### Calculated volume per atom, bulk modulus, elastic constant C33 and density for crystals that contain tungsten

In this exercise we look at 10 crystals that contain tungsten. Their volume per atom, bulk modulus, elastic constant C33 and density were calculated with SevenNet-0, using SevenNet, and are listed in the table.

```
crystal,structure,volume per atom (Å³),bulk modulus (GPa),C33 (GPa),density (g/cm³)
Ta3WMo2,P4/mmm,17.0,238.6,298.26,14.951
W3Mo2C5,P-6m2,10.5,380.4,781.70,12.677
TaWMoP3,R3,15.0,216.2,368.68,10.246
CrWMo2N4,P-3m1,9.9,313.0,607.43,10.162
WMo6,R-3,16.0,261.6,266.30,11.288
TiW2CN2,P-6m2,10.3,363.3,713.50,12.208
CrFe8W3,P3m1,12.0,257.8,364.78,12.096
TaNbW2,P4/mmm,17.1,251.8,307.63,15.595
NbWC,P4/nmm,13.1,273.0,395.40,12.233
WMoN2,P-3m1,10.3,396.0,838.37,12.414
```

At the top of the range of bulk modulus is WMoN2 with 396.0 GPa. At the bottom is TaWMoP3 with 216.2 GPa. A higher elastic constant C33 mostly goes with a higher bulk modulus in this table. The tendency does not hold for TaWMoP3 and WMo6: TaWMoP3 has the higher elastic constant C33, 368.68 GPa against 266.30 GPa, but a lower bulk modulus, 216.2 GPa against 261.6 GPa. Grouping the crystals helps here: the 3 that contain nitrogen have a mean bulk modulus of 357.4 GPa, the rest a mean of 268.5 GPa.